Using FLEUR at the WC level, we obtain the degree of spin polarisation near the Fermi level, density of states near the Fermi level and net spin moment per atom of 6 crystals of space group Pmc2_1, listed in the table. The crystal structures stem from an earlier relaxation with PBEsol. The mean atomic mass does not come from the calculations. It follows from the formula.

| crystal | degree of spin polarisation (%) | DOS within 0.2 eV of the Fermi level (states/eV per atom) | mean atomic mass (u) | net moment per atom (μB) |
|---|---|---|---|---|
| MnFeB2 | 59.75 | 0.5 | 33.10 | 0.8 |
| FeCoB2 | 61.80 | 0.6 | 34.10 | 0.3 |
| FeMoB2 | 38.79 | 0.6 | 43.35 | 0.4 |
| CrRuAs2 | 5.26 | 0.7 | 75.73 | 0.6 |
| CrFeB2 | 10.91 | 0.7 | 32.37 | 0.5 |
| VPdPtSi | 29.57 | 0.8 | 95.13 | 0.3 |

The degree of spin polarisation near the Fermi level and the density of states near the Fermi level tend to run in opposite directions: where the degree of spin polarisation near the Fermi level is higher, the density of states near the Fermi level is usually lower. VPdPtSi departs from this tendency. Its degree of spin polarisation near the Fermi level is higher than that of CrRuAs2 (29.57 % against 5.26 %), but its density of states near the Fermi level is higher (0.8 states/eV per atom against 0.7 states/eV per atom).